The values of minimum direct gap and effective electron mass in this table are calculated, not measured. They come from PBEsol runs in VASP for 12 crystals that contain oxygen. r2SCAN was used for the preceding structure relaxation. The mean atomic mass needs no calculation. The formula fixes it.

| crystal | minimum direct gap (eV) | electron mass (mₑ) | mean atomic mass (u) |
|---|---|---|---|
| Ba2TiPbO6 (Amm2) | 1.24 | 0.539 | 63 |
| BaSrHfSnO6 (Pmmm) | 3.53 | 0.343 | 62 |
| Ba2TiSnO6 (Pmm2) | 2.45 | 0.355 | 54 |
| HfGeO4 (Cmmm) | 1.60 | 0.346 | 53 |
| ZrHf2TiO8 (R3m) | 2.02 | 2.319 | 52 |
| ZrSnO3 (P4mm) | 2.07 | 0.347 | 52 |
| GaInO3 (R-3c) | 1.51 | 0.170 | 47 |
| Hf2Si2SO7 (Cm) | 3.68 | 1.545 | 46 |
| AgTcO4 (I4_1/a) | 1.64 | 1.050 | 45 |
| CaZrO3 (P4mm) | 3.74 | 0.645 | 36 |
| SiGe2SnO8 (Imm2) | 1.84 | 0.258 | 35 |
| GaCuSiO4 (Cc) | 1.07 | 1.250 | 32 |

The largest effective electron mass here is 2.319 mₑ, for ZrHf2TiO8. The smallest is 0.170 mₑ, for GaInO3. The effective electron mass and the mean atomic mass show no clear relation in this table. Split the table into the 4 crystals that contain tin and the rest. The mean effective electron mass is 0.326 mₑ for the first group and 0.983 mₑ for the second.